### Crystals of two elements: density of states near the Fermi level, elastic constant C33 and shear modulus

For 17 crystals of two elements, the density of states near the Fermi level, elastic constant C33 and shear modulus were calculated with LDA, using CP2K 2026.2, and the results are collected in the following table.

| crystal | structure | DOS within 0.2 eV of the Fermi level (states/eV per atom) | C33 (GPa) | shear modulus (GPa) |
|---|---|---|---|---|
| Cr3Ge2 | P-6m2 | 0.671 | 397.1 | 72.87 |
| RbC8 | P6/mmm | 0.229 | 46.3 | 73.45 |
| SnO | P4/nmm | 0.054 | 47.1 | 31.86 |
| Si5C | P3m1 | 0.112 | 278.8 | 64.09 |
| CuI2 | P4_2/nmc | 1.002 | 23.9 | 7.09 |
| Ge4Sn | I-4m2 | 0.029 | 109.0 | 44.53 |
| Al2Co | CdI2 type | 0.577 | 305.5 | 63.78 |
| MnSi2 | I4/mcm | 0.586 | 394.4 | 127.00 |
| Si3C | P3m1 | 0.221 | 330.6 | 63.11 |
| Si3Sn | R-3m | 0.502 | 157.9 | 50.54 |
| TiB2 | P6/mmm | 0.123 | 509.1 | 284.21 |
| VSi2 | P6_222 | 0.571 | 477.0 | 164.50 |
| CoBi | NiAs type | 0.858 | 197.9 | 62.95 |
| Ge3Pb | P3m1 | 0.115 | 120.7 | 34.02 |
| Fe3Ge2 | P-6m2 | 0.725 | 366.4 | 81.58 |
| CaGe2 | R-3m | 0.178 | 89.1 | 37.79 |
| Ge3Sn | P-4m2 | 0.034 | 105.8 | 43.09 |

In general, a higher shear modulus goes together with a higher elastic constant C33. RbC8 and Si3Sn form an exception: with shear modulus values of 73.45 GPa and 50.54 GPa, the elastic constant C33 of RbC8 (46.3 GPa) is lower than that of Si3Sn (157.9 GPa).